### Electron affinity, band gap and ionisation energy of films with (11-20) faces that contain chlorine

For 10 films with (11-20) faces that contain chlorine, the table gives the electron affinity, band gap and ionisation energy as calculated with r2SCAN. The calculations were run in VASP. I should mention that the geometries were relaxed with PBEsol before these calculations were done.

```
crystal,crystal structure,film,electron affinity (eV),band gap (eV),ionisation energy (eV)
Cd2AsCl(11-20),P3m1,8.9 Å,4.33,1.0,5.35
Cs2TiPCl(11-20),P-6m2,6.4 Å,2.44,0.5,2.94
Li3AgPCl(11-20),R3m,14.2 Å,2.62,1.8,4.46
Cd2PCl(11-20),P3m1,8.6 Å,4.28,1.2,5.49
LiAgCl2(11-20),R3m,4.0 Å,2.72,3.8,6.56
K2BrCl(11-20),R-3m,9.0 Å,1.11,4.8,5.96
YZrHCl(11-20),R3m,7.0 Å,2.71,0.2,2.88
PbHCl(11-20),P6_3/mmc,7.8 Å,3.22,1.3,4.55
Li4NCl(11-20),R-3m,5.4 Å,1.34,1.7,3.03
Tl2BrCl(11-20),R-3m,9.1 Å,2.40,3.3,5.73
```

As a rule, a higher ionisation energy goes with a larger band gap in this table, with some exceptions. This does not hold for Cd2AsCl(11-20) and Li4NCl(11-20). Although Cd2AsCl(11-20) has a higher ionisation energy, 5.35 eV against 3.03 eV, its band gap of 1.0 eV is smaller than the 1.7 eV of Li4NCl(11-20). A further case is Cd2PCl(11-20) compared with Li3AgPCl(11-20). Their ionisation energy values are 5.49 eV and 4.46 eV, so the higher ionisation energy belongs to Cd2PCl(11-20), while their band gap values are 1.2 eV and 1.8 eV, which means the band gap of Cd2PCl(11-20) is smaller.